## Computed formation energy and elastic constant C44 across crystals that contain gold

The formation energy and elastic constant C44 of 10 crystals that contain gold were computed in UPET 0.3.1 at the PET-OMat-S level and are listed here.

```
crystal,structure,formation energy (eV/atom),C44 (GPa)
Au2Pb,cubic Laves,-0.086,12
AuIrSe2,R-3m,-0.212,14
In3Ni2Au3Pd4,P3m1,-0.234,14
MnAuSi,half-Heusler,0.047,35
In3Au2Sb,R3m,-0.171,8
Li2TiAu,P4/mmm,-0.044,39
In2NiAu,P3m1,0.077,0
AgAuSn2,P-6m2,-0.100,20
InAgAu3,P3m1,-0.084,5
AuPdSn2,P3m1,-0.349,30
```

The highest elastic constant C44 in the table belongs to Li2TiAu, at 39 GPa, and the lowest to In2NiAu, at 0 GPa. The elastic constant C44 and the formation energy vary here without an evident connection.